rVV10 calculations in the unnamed plane-wave code gave the maximum shift of a host atom, defect formation energy and outward shift of the neighbours listed here for 12 molybdenum vacancies.

<table>
<tr><th>crystal</th><th>crystal structure</th><th>defect</th><th>max. shift of a host atom (Å)</th><th>defect formation energy (eV)</th><th>mean outward shift of neighbours (Å)</th></tr>
<tr><td>WMo3Te5S3</td><td>Cm</td><td>Mo vacancy (site 3 of 3), cell of 23 atoms</td><td>1.9</td><td>4.01</td><td>-0.128</td></tr>
<tr><td>TaWMoS6</td><td>P3m1</td><td>Mo vacancy, cell of 35 atoms</td><td>0.6</td><td>5.69</td><td>0.079</td></tr>
<tr><td>MoSeS</td><td>Pnma</td><td>Mo vacancy, cell of 23 atoms</td><td>0.5</td><td>4.86</td><td>0.031</td></tr>
<tr><td>TaMoSe4</td><td>Cm</td><td>Mo vacancy, cell of 35 atoms</td><td>0.5</td><td>3.52</td><td>-0.159</td></tr>
<tr><td>Mo4Te5Se3</td><td>Cm</td><td>Mo vacancy (site 4 of 4), cell of 23 atoms</td><td>0.5</td><td>3.48</td><td>0.059</td></tr>
<tr><td>MoSnSe2S2</td><td>P3m1</td><td>Mo vacancy (site 2 of 2), cell of 35 atoms</td><td>0.4</td><td>4.06</td><td>0.162</td></tr>
<tr><td>Mo2TeSeS2</td><td>P3m1</td><td>Mo vacancy (site 4 of 4), cell of 35 atoms</td><td>0.2</td><td>4.81</td><td>0.062</td></tr>
<tr><td>WMoTe3S</td><td>P3m1</td><td>Mo vacancy, cell of 23 atoms</td><td>0.2</td><td>3.18</td><td>-0.011</td></tr>
<tr><td>ReMo3Te8</td><td>Pmm2</td><td>Mo vacancy (site 3 of 3), cell of 23 atoms</td><td>0.1</td><td>2.56</td><td>-0.073</td></tr>
<tr><td>WMo3Te8</td><td>Imm2</td><td>Mo vacancy (site 1 of 2), cell of 23 atoms</td><td>0.1</td><td>2.71</td><td>-0.053</td></tr>
<tr><td>MoTe2</td><td>P6_3/mmc</td><td>Mo vacancy, cell of 23 atoms</td><td>0.1</td><td>2.16</td><td>-0.053</td></tr>
<tr><td>WMo3Te7Se</td><td>P3m1</td><td>Mo vacancy (site 1 of 3), cell of 35 atoms</td><td>0.1</td><td>3.02</td><td>-0.055</td></tr>
</table>

Of the crystals listed, the Mo vacancy in TaWMoS6 had the highest defect formation energy, 5.69 eV, and the Mo vacancy in MoTe2 the lowest defect formation energy, 2.16 eV. On the whole, a larger maximum shift of a host atom went with a higher defect formation energy in this table.

The comparison of the Mo vacancy in Mo4Te5Se3 with the Mo vacancy in Mo2TeSeS2 ran the other way. With 0.5 Å against 0.2 Å, the Mo vacancy in Mo4Te5Se3 had the larger maximum shift of a host atom, yet its defect formation energy of 3.48 eV was lower than the 4.81 eV of the Mo vacancy in Mo2TeSeS2. Crystals that contain sulfur, 6 in all, averaged 4.43 eV in defect formation energy, against 2.91 eV for the remaining ones. The energies listed are for neutral defects, where atoms were exchanged with the pure elements.